**Crystals of space group C2/m: density of states near the Fermi level and volume per atom**

For 8 crystals of space group C2/m, the following table gives the density of states near the Fermi level and volume per atom as calculated with PBE in VASP. The mean atomic mass is given by the formula and is not a calculated result.

```
crystal      mean atomic mass (u)  DOS within 0.2 eV of the Fermi level (states/eV per atom)  volume per atom (Å³)
Ca6MgAu                     57.72                                                      1.159                34.766
Sr2Ta2GaIr4                152.86                                                      0.507                22.247
Na                          22.99                                                      0.470                36.365
GeSn                        95.67                                                      0.465                23.829
In2Cu                       97.73                                                      0.355                21.614
Sr2LaTaP4                   77.37                                                      0.180                24.512
ScBN2                       20.95                                                      0.123                 9.396
CrMoB8                      23.44                                                      0.107                 8.001
```

The density of states near the Fermi level and the volume per atom largely go together: a higher density of states near the Fermi level usually comes with a larger volume per atom. The tendency does not hold for Sr2Ta2GaIr4 and Sr2LaTaP4. With 0.507 states/eV per atom against 0.180 states/eV per atom, Sr2Ta2GaIr4 has the higher density of states near the Fermi level, yet its volume per atom is smaller: 22.247 Å³ against 24.512 Å³.